Crystals of space group Pmm2: mean nearest-neighbour distance, density and formation energy

This table covers 7 crystals of space group Pmm2. For each crystal it gives the mean nearest-neighbour distance, density and formation energy. The values come from calculations with LDA in CP2K. LDA usually gives volumes slightly smaller than measured ones. So its densities are slightly too high.

```
crystal,mean nearest-neighbour distance (Å),density (g/cm³),formation energy (eV/atom)
B3SbN4,1.48,3.4,-0.1794
InB3As2N2,1.65,4.9,0.2715
Ga2B2SbN3,1.73,4.7,0.0682
Ga4Sb3P,2.49,5.5,-0.1853
Hg4SeS3,2.54,7.9,-0.2544
Ga5InSb5As,2.60,5.7,-0.1536
Hg4Te3Se,2.72,8.1,-0.1528
```

Hg4Te3Se has the highest density, with 8.1 g/cm³. B3SbN4 has the lowest, with 3.4 g/cm³. The mean nearest-neighbour distance and the density tend to rise together. There may be exceptions. An exception is Ga2B2SbN3. Its mean nearest-neighbour distance of 1.73 Å is larger than the 1.65 Å of InB3As2N2. Its density of 4.7 g/cm³ is lower than the 4.9 g/cm³ of InB3As2N2. Split the table into two groups. The 3 crystals that contain boron have a mean density of 4.3 g/cm³. The rest have a mean of 6.8 g/cm³.